The table covers 9 crystals of space group Pmmm that contain boron. Each row gives the density, Young's modulus and heat capacity at 300 K as calculated with PBEsol in Quantum ESPRESSO 7.5.

```
crystal,density (g/cm³),Young's modulus (GPa),isobaric heat capacity at 300 K (J/(K·mol of atoms))
HfTiB4,8.184,581.68,15.49
HfTaB4,11.911,565.87,16.41
HfNbB4,9.259,559.62,16.31
ScHfB4,7.554,525.59,16.08
YZrB4,5.672,455.89,17.10
MgTiB4,3.616,437.91,15.59
YScB4,4.512,397.05,17.36
MgScB4,3.234,378.55,16.13
HfAlB4,7.549,363.37,16.39
```

- There is a tendency for the density to be higher where the Young's modulus is higher.
- Compare MgTiB4 with HfAlB4: at 437.91 GPa against 363.37 GPa, the Young's modulus of MgTiB4 is higher, while its density of 3.616 g/cm³ is lower than the 7.549 g/cm³ of HfAlB4.
- The extremes of the Young's modulus are HfTiB4 at 581.68 GPa and HfAlB4 at 363.37 GPa.